For 10 crystals that contain indium, the band gaps were calculated with PBE0@PBE. The program used was GPAW. The table below shows the results. Before these calculations, the structures had been relaxed with PBEsol, which is a different method. The mean atomic mass in the table is not a result of the calculations. It follows directly from the chemical formula.

```json
[
  {"crystal": "GaInAsP", "structure": "Cm", "band gap (eV)": 1.781, "mean atomic mass (u)": 73},
  {"crystal": "Al2InN3", "structure": "P3m1", "band gap (eV)": 2.967, "mean atomic mass (u)": 35},
  {"crystal": "AlIn3SbP3", "structure": "R3m", "band gap (eV)": 1.551, "mean atomic mass (u)": 73},
  {"crystal": "In4N3Cl3", "structure": "Cm", "band gap (eV)": 0.885, "mean atomic mass (u)": 61},
  {"crystal": "NbInO4", "structure": "P-4m2", "band gap (eV)": 4.682, "mean atomic mass (u)": 45},
  {"crystal": "GaInAsP", "structure": "P-4m2", "band gap (eV)": 1.830, "mean atomic mass (u)": 73},
  {"crystal": "AlIn2Sb3", "structure": "I-4m2", "band gap (eV)": 1.442, "mean atomic mass (u)": 104},
  {"crystal": "GaIn4P5", "structure": "Imm2", "band gap (eV)": 2.092, "mean atomic mass (u)": 68},
  {"crystal": "Al2GaInS6", "structure": "P-3m1", "band gap (eV)": 2.449, "mean atomic mass (u)": 43},
  {"crystal": "AlIn3P4", "structure": "Amm2", "band gap (eV)": 2.555, "mean atomic mass (u)": 62}
]
```

The table shows a tendency for the mean atomic mass to decrease as the band gap increases. Some crystals do not fit this tendency. The tendency does not hold for GaInAsP (P-4m2) and In4N3Cl3. For GaInAsP (P-4m2), the band gap is 1.830 eV and the mean atomic mass is 73 u. For In4N3Cl3, they are 0.885 eV and 61 u. So GaInAsP (P-4m2) has the larger band gap but the higher mean atomic mass.